Crystals of space group Imm2 that contain sulfur, volume per atom and band gap

Calculated with LDA in CP2K 2026.2, the volume per atom and band gap of 10 crystals of space group Imm2 that contain sulfur are listed here. Mean atomic mass needs no calculation and is derived from the formula.

| crystal | mean atomic mass (u) | volume per atom (Å³) | band gap (eV) |
|---|---|---|---|
| Sc2GeTeS3 | 55.2 | 21.4 | 0.00 |
| Zn2CdS3 | 56.6 | 20.4 | 1.48 |
| Ge2SnSeS2 | 67.8 | 21.2 | 0.00 |
| VMo3S8 | 49.6 | 16.6 | 0.00 |
| SnPb2SeS2 | 112.7 | 24.9 | 0.00 |
| MgCd2Se2S | 73.2 | 25.8 | 1.06 |
| Sn2Pb3Te3S2 | 130.6 | 28.5 | 0.00 |
| Cu2GeS3 | 49.3 | 17.5 | 0.00 |
| Mg7SeS6 | 31.5 | 22.9 | 2.62 |
| Hg5TeSe2S2 | 135.3 | 27.8 | 0.00 |

As a rule, though not in every case, the crystals with a higher mean atomic mass also have a larger volume per atom. Zn2CdS3 and Mg7SeS6 go against this tendency. The mean atomic mass of Zn2CdS3 is 56.6 u and that of Mg7SeS6 is 31.5 u, but the volume per atom of Zn2CdS3, 20.4 Å³, is smaller than that of Mg7SeS6, 22.9 Å³. Of all entries, Sn2Pb3Te3S2 has the largest volume per atom (28.5 Å³) and VMo3S8 the smallest (16.6 Å³).